## Calculated density and mean nearest-neighbour distance of crystals that contain hafnium

Below are 12 crystals that contain hafnium. Their density and mean nearest-neighbour distance were calculated with r2SCAN. The program was VASP 6.6.1. The column with the mean atomic mass needs no calculation. The formula determines it.

```
crystal,structure,mean atomic mass (u),density (g/cm³),mean nearest-neighbour distance (Å)
HfWO4,Pmmm,71.1,9.914,2.03
HfSO,P2_13,75.5,8.296,2.23
HfTiWC,P-6m2,105.6,11.599,2.38
Hf3SnO8,P-43m,65.2,9.919,2.05
Hf3Ti2MoN6,Pm,67.6,10.515,2.14
Zr2HfTiO8,P-1,44.7,6.124,2.02
HfAl2,P6_3/mmc,77.5,7.557,2.74
Hf2NiPt5Si8,Pm,101.0,10.621,2.45
Hf3As4,C2/m,119.3,8.936,2.65
Hf2GeN4,Imma,69.4,9.453,2.04
Hf4AlGaPt2,Pmmm,150.1,13.877,2.88
Ba2ZrHfO6,P4/mmm,64.0,7.254,2.26
```

No crystal in the table has a mean nearest-neighbour distance above that of Hf4AlGaPt2, which is 2.88 Å. No crystal has one below that of Zr2HfTiO8, which is 2.02 Å. Crystals with a larger mean nearest-neighbour distance mostly have a higher mean atomic mass as well. An exception is Ba2ZrHfO6. Its mean nearest-neighbour distance of 2.26 Å is larger than the 2.03 Å of HfWO4. Its mean atomic mass of 64.0 u is lower than the 71.1 u of HfWO4. Compare HfAl2 with HfTiWC. The mean nearest-neighbour distance is 2.74 Å for HfAl2 and 2.38 Å for HfTiWC. HfAl2 thus has the larger mean nearest-neighbour distance. Its mean atomic mass is nevertheless lower, with 77.5 u versus 105.6 u. This is another exception.